A look at elastic constant C12, shear modulus and elastic constant C33 in crystals of space group R-3m

Here are 14 crystals of space group R-3m, with their elastic constant C12, shear modulus and elastic constant C33 as calculated with rev-vdW-DF2 using VASP.

\begin{tabular}{lrrr}
\hline
crystal & C12 (GPa) & shear modulus (GPa) & C33 (GPa) \\
\hline
C & 189 & 117 & 41 \\
FeCl2 & 22 & 14 & 34 \\
SnPbCl4 & 18 & 8 & 16 \\
AlSiSe & 31 & 23 & 45 \\
NiBr2 & 25 & 15 & 28 \\
SnS2 & 29 & 21 & 29 \\
Sb4Se3 & 28 & 23 & 45 \\
As2Te2Se & 22 & 25 & 40 \\
SnSe2 & 25 & 15 & 23 \\
MnBr2 & 19 & 11 & 26 \\
CaCl2 & 14 & 11 & 18 \\
SnPbI4 & 10 & 7 & 20 \\
CoCl2 & 33 & 11 & 33 \\
SnPbBr4 & 12 & 7 & 18 \\
\hline
\end{tabular}

Where the elastic constant C33 is higher, the shear modulus is mostly higher too. Not every pair fits. With an elastic constant C33 of 33 GPa, CoCl2 is ahead of SnSe2 at 23 GPa, but its shear modulus of 11 GPa is lower than the 15 GPa of SnSe2.